For 9 single layers that contain selenium, the table gives minimum direct gap and mean nearest-neighbour distance as calculated with PBE+D3 in CP2K.

| crystal | minimum direct gap (eV) | mean nearest-neighbour distance (Å) |
|---|---|---|
| Bi3SbTe4SeS | 1.208 | 2.982 |
| InBi3Te4SeS | 0.999 | 2.938 |
| Bi2TeSeS | 1.318 | 2.923 |
| Sb4Te3Se2S | 0.970 | 2.920 |
| In2TeSe | 1.153 | 2.770 |
| In2SeS | 1.657 | 2.612 |
| GeSe | 2.542 | 2.571 |
| Ga2SeS | 2.157 | 2.421 |
| Al2SeS | 2.684 | 2.392 |

Minimum direct gap and mean nearest-neighbour distance tend to move in opposite directions, a larger minimum direct gap mostly paired with a smaller mean nearest-neighbour distance. Against this tendency, Bi3SbTe4SeS has a larger minimum direct gap than Sb4Te3Se2S (1.208 eV against 0.970 eV) and yet a larger mean nearest-neighbour distance (2.982 Å against 2.920 Å).